Calculated volume per atom, density and band gap (method AM05, code VASP) are tabulated for 12 crystals that contain fluorine. The mean atomic mass follows directly from the composition and is not a calculated quantity.

```
crystal,structure,volume per atom (Å³),density (g/cm³),mean atomic mass (u),band gap (eV)
Na2ClF,P4/mmm,18.529,2.3,25.11,5.223
Cs2LiFeF6,P-3m1,17.747,4.1,44.26,1.371
Ag2ClF,P4/mmm,17.695,6.3,67.55,0.174
K2NaScF6,Fm-3m,15.610,2.8,26.01,6.925
K2TiF6,P-3m1,15.215,2.9,26.67,4.873
AgF,rock salt,14.832,7.1,63.43,0.000
Zr2Pb2N3F3,Pmmm,14.799,7.8,69.59,0.000
CaF2,fluorite,13.455,3.2,26.02,7.375
Li2ClF,P4/mmm,13.000,2.2,17.08,6.583
Ca3MgF8,Pm-3m,12.608,3.3,24.71,6.563
GaH2F,P4/mmm,11.544,3.3,22.68,0.000
LiAgF2,P6_3/mmc,10.953,5.8,38.20,1.677
```

Crystals with a larger band gap tend to have a lower density. CaF2 and Na2ClF do not follow this: CaF2 has the larger band gap (7.375 eV against 5.223 eV), but its density is higher (3.2 g/cm³ against 2.3 g/cm³). The mean band gap is 0.617 eV for the 3 crystals that contain silver and 4.324 eV for all others.

With AM05, calculated band gaps usually come out smaller than measured.